For 13 crystals that contain selenium, volume per atom and band gap were calculated with PBEsol using GPAW and are tabulated below.

\begin{tabular}{lrrr}
\hline
crystal & structure & volume per atom (Å³) & band gap (eV) \\
\hline
Ga2Cu2SeS3 & I4/mmm & 16.117 & 0.00 \\
Cu3TeSe & Pm & 17.582 & 0.00 \\
CrCuSe2 & R3m & 18.435 & 0.00 \\
BeCdTeSe & R3m & 20.337 & 0.00 \\
ZrHf2TiSe8 & I-4 & 22.873 & 0.21 \\
Na2TiZnSe3S & Cm & 23.804 & 0.58 \\
CdSnSe2 & P4/mmm & 24.075 & 0.00 \\
Lu4Cu4Se7S & Imm2 & 24.650 & 1.09 \\
Ge2SnTeSe2 & Imm2 & 24.727 & 0.00 \\
MnZnCdSe3 & Imm2 & 24.840 & 0.20 \\
MgCdSe2 & P-4m2 & 27.041 & 1.43 \\
BiSbTe2Se2 & Cm & 31.901 & 0.29 \\
K6SeS2 & I4/mmm & 33.877 & 2.26 \\
\hline
\end{tabular}

Averaged over the 4 crystals that contain sulfur, the band gap is 0.98 eV. Over the others it is 0.24 eV. A larger band gap tends to go with a larger volume per atom, with some exceptions. ZrHf2TiSe8 is an exception: its band gap is larger than that of Ge2SnTeSe2 (0.21 eV against 0.00 eV), yet its volume per atom is smaller (22.873 Å³ against 24.727 Å³).

Measured band gaps are usually larger than those calculated with PBEsol.